# Calculated volume per atom, maximum atomic spin moment and formation energy of crystals of space group I4/mmm

We calculate the volume per atom, maximum atomic spin moment and formation energy of 12 crystals of space group I4/mmm with PBE in VASP 6.6.1, and the following table reports the results. The calculations do not produce the mean atomic mass. We obtain it from the formula.

| crystal | volume per atom (Å³) | max. spin moment of an atom (μB) | formation energy (eV/atom) | mean atomic mass (u) |
|---|---|---|---|---|
| EuNi2As2 | 17.12 | 6.5 | −0.75 | 83.84 |
| La2Mn10Ni | 16.04 | 3.1 | 0.26 | 68.15 |
| Y2Cr5Ga9 | 16.27 | 3.0 | −0.17 | 66.58 |
| Mn3Ga | 12.63 | 2.8 | −0.12 | 58.63 |
| SrMnSi2 | 21.35 | 2.2 | −0.16 | 49.68 |
| V4Ga7Fe4 | 13.85 | 1.8 | −0.09 | 61.01 |
| Sc4Fe4Ge7 | 15.59 | 1.6 | −0.56 | 60.77 |
| TiCo3 | 11.81 | 1.2 | −0.20 | 56.17 |
| YGa8Ni4 | 14.67 | 0.0 | −0.43 | 67.80 |
| K2Ni5Sn3 | 21.06 | 0.0 | −0.11 | 72.78 |
| Ta4Cr4Si7 | 13.79 | 0.0 | −0.43 | 75.23 |
| LuV4Al8 | 16.49 | 0.0 | −0.25 | 45.74 |

In this table the maximum atomic spin moment and the formation energy show no clear relation.